**Computed densities of states near the Fermi level for crystals that contain tungsten**

The following table presents calculated values of the densities of states near the Fermi level for 11 crystals that contain tungsten. The calculations were performed in FLEUR with PBEsol. Unlike the other columns, the mean atomic mass is not calculated but is determined by the formula alone.

\begin{tabular}{lrrr}
\hline
crystal & structure & mean atomic mass (u) & DOS within 0.2 eV of the Fermi level (states/eV per atom) \\
\hline
TaWMo3N5 & P3m1 & 72 & 0.4 \\
AgPtW6 & Pm-3 & 176 & 0.8 \\
W2As3 & C2/m & 118 & 0.4 \\
ZrW3Si4 & Pmm2 & 94 & 0.4 \\
WSiGe & P4/mmm & 95 & 0.2 \\
NaW2O6 & Fm-3m & 54 & 0.1 \\
V2W3 & C2/m & 131 & 0.6 \\
WMo3N4 & P-6m2 & 66 & 0.4 \\
In2WMoAs2 & C2/m & 110 & 0.7 \\
W2SiC & R-3m & 102 & 0.6 \\
AlW2N & P6\_3/mmc & 102 & 0.5 \\
\hline
\end{tabular}

A tendency can be observed for the mean atomic mass to be higher in crystals whose density of states near the Fermi level is higher, though not without exceptions. Compared with WSiGe, WMo3N4 has the higher density of states near the Fermi level (0.4 states/eV per atom against 0.2 states/eV per atom) and nevertheless the lower mean atomic mass (66 u against 95 u), contrary to the tendency. The density of states near the Fermi level ranges from 0.1 states/eV per atom for NaW2O6 to 0.8 states/eV per atom for AgPtW6.